Crystals that contain nitrogen compared by minimum direct gap and effective hole mass

For 8 crystals that contain nitrogen, the table gives minimum direct gap and effective hole mass. Everything in it was computed with WC in Elk. The atomic positions and cells were relaxed with PBEsol first, and the calculations here were run on those structures.

| crystal | minimum direct gap (eV) | hole mass (mₑ) |
|---|---|---|
| AlB3N4 (P-43m) | 3.492 | 0.658 |
| ZnSiN2 (R-3m) | 2.793 | 0.672 |
| YAlN2 (R-3m) | 2.028 | 0.447 |
| ScAlGaN3 (P3m1) | 1.977 | 0.678 |
| ScInN2 (P-4m2) | 1.928 | 1.110 |
| YGaN2 (R-3m) | 1.912 | 0.678 |
| ZnGeN2 (R-3m) | 1.016 | 0.623 |
| InBN2 (P-4m2) | 0.769 | 0.292 |

I don't see any clear relation between the effective hole mass and the minimum direct gap in this table. The minimum direct gap ranges from 0.769 eV for InBN2 up to 3.492 eV for AlB3N4.